# Young's modulus, transverse speed of sound, Poisson's ratio and elastic constant C44 of crystals of space group P-3m1

The table lists the Young's modulus, transverse speed of sound, Poisson's ratio and elastic constant C44 of 17 crystals of space group P-3m1. All values were calculated with MACE-MPA-0 in MACE.

| crystal | Young's modulus (GPa) | transverse speed of sound (km/s) | Poisson's ratio | C44 (GPa) |
|---|---|---|---|---|
| WMoN2 | 570.62 | 4.2 | 0.289 | 211.2 |
| TiMo3N4 | 470.74 | 4.7 | 0.301 | 160.4 |
| Ti4Nb2CN5 | 449.23 | 5.4 | 0.237 | 153.7 |
| TaNb2CN2 | 238.73 | 2.9 | 0.382 | 133.2 |
| TiNbN2 | 410.74 | 4.9 | 0.294 | 125.7 |
| Y2O3 | 126.69 | 2.9 | 0.352 | 80.4 |
| Al3Co2 | 195.80 | 4.0 | 0.260 | 78.1 |
| Ti2Co3Si4 | 142.39 | 3.2 | 0.347 | 59.1 |
| MnFe5 | 143.73 | 2.7 | 0.100 | 54.6 |
| MgHfIn2O6 | 117.37 | 2.5 | 0.369 | 46.2 |
| Y2PTe2Se | 70.46 | 2.1 | 0.315 | 38.6 |
| BaMg2As2 | 78.67 | 2.8 | 0.243 | 37.2 |
| GaInCu2O4 | 118.08 | 2.7 | 0.347 | 27.3 |
| NbAlTe2 | 59.57 | 2.0 | 0.181 | 24.1 |
| VCuS2 | 70.19 | 2.3 | 0.346 | 22.9 |
| CdCu2SnO4 | 69.35 | 2.1 | 0.384 | 11.7 |
| PtSn3Te8 | 21.99 | 1.0 | 0.410 | 5.2 |

Crystals with a higher elastic constant C44 mostly have a higher Young's modulus as well. Compare Y2O3 with MnFe5. Y2O3 has an elastic constant C44 of 80.4 GPa, MnFe5 one of 54.6 GPa. Still, Y2O3 has a lower Young's modulus, with 126.69 GPa against 143.73 GPa. Compare Y2PTe2Se with GaInCu2O4. The elastic constant C44 is 38.6 GPa for Y2PTe2Se and 27.3 GPa for GaInCu2O4. Y2PTe2Se thus has the higher elastic constant C44. Its Young's modulus is nevertheless lower, with 70.46 GPa versus 118.08 GPa. This is another exception.